**Band gap, mean nearest-neighbour distance, electron affinity and surface energy, computed for films with (110) faces**

Listed here are 12 films with (110) faces with their band gap, mean nearest-neighbour distance, electron affinity and surface energy. The values come from calculations with PBE+D3(BJ), run in CP2K 2026.2.

\begin{tabular}{lrrrrrr}
\hline
crystal & crystal structure & film & band gap (eV) & mean nearest-neighbour distance (Å) & electron affinity (eV) & surface energy (J/m²) \\
\hline
RbKIBr(110) & P4/mmm & 3.5 Å & 4.027 & 3.471 & 1.6 & 0.176 \\
Hg2TeSe(110) & Pmc2\_1 & 7.8 Å & 0.660 & 2.683 & 4.4 & 0.235 \\
CuI(110) & zinc blende & 8.4 Å & 1.734 & 2.576 & 3.0 & 0.292 \\
ZnCdTe2(110) & I-42d & 11.1 Å & 1.586 & 2.675 & 3.6 & 0.409 \\
KF(110) & rock salt & 3.8 Å & 4.788 & 2.508 & 1.0 & 0.492 \\
LiCl(110) & rock salt & 9.0 Å & 4.992 & 2.447 & 1.6 & 0.608 \\
InAs(110) & zinc blende & 10.8 Å & 0.600 & 2.650 & 4.2 & 0.655 \\
InP(110) & zinc blende & 10.5 Å & 1.091 & 2.550 & 4.2 & 0.819 \\
LiGaO2(110) & P4/mmm & 6.4 Å & 0.455 & 1.928 & 5.2 & 0.892 \\
AlAs(110) & zinc blende & 12.2 Å & 1.065 & 2.448 & 4.1 & 0.981 \\
In2Si2O7(110) & C2/m & 10.3 Å & 2.074 & 1.733 & 5.3 & 1.035 \\
SiO2(110) & rutile & 11.9 Å & 3.826 & 1.734 & 4.3 & 1.621 \\
\hline
\end{tabular}

In this set the mean nearest-neighbour distance is largest for RbKIBr(110) (3.471 Å) and smallest for In2Si2O7(110) (1.733 Å). The surface energy and the mean nearest-neighbour distance mostly move in opposite directions in this table. Against the trend, InAs(110) combines a higher surface energy than KF(110) (0.655 J/m² versus 0.492 J/m²) with a larger mean nearest-neighbour distance (2.650 Å versus 2.508 Å).